## Crystals of space group I-42d: minimum optical phonon frequency and elastic constant C13

For 14 crystals of space group I-42d, minimum optical phonon frequency and elastic constant C13 were calculated with PET-MAD-S 1.6 using UPET. The results are tabulated below.

| crystal | min. optical phonon at Γ (cm⁻¹) | C13 (GPa) |
|---|---|---|
| CdPbAs2 | 39.8 | 41.7 |
| CdSiAs2 | 55.3 | 49.9 |
| CuBiN2 | 86.3 | 116.2 |
| TlAgSe2 | 21.8 | 43.3 |
| Zr2SiN4 | 134.4 | 113.3 |
| GeSnP2 | 43.1 | 24.2 |
| CuAsN2 | 107.2 | 129.2 |
| SiPbAs2 | 31.4 | 36.0 |
| ScCuTe2 | 45.0 | 45.2 |
| AgBO2 | 106.6 | 154.2 |
| GeSn2N4 | 89.6 | 83.6 |
| AgPN2 | 85.4 | 143.8 |
| SiSnP2 | 43.1 | 31.7 |
| CuSbN2 | 69.1 | 121.4 |

Where the minimum optical phonon frequency is higher, the elastic constant C13 is mostly higher as well. Zr2SiN4 departs from this. Its minimum optical phonon frequency is higher than that of AgPN2 (134.4 cm⁻¹ against 85.4 cm⁻¹), yet its elastic constant C13 is lower (113.3 GPa against 143.8 GPa). The elastic constant C13 ranges from 24.2 GPa for GeSnP2 to 154.2 GPa for AgBO2.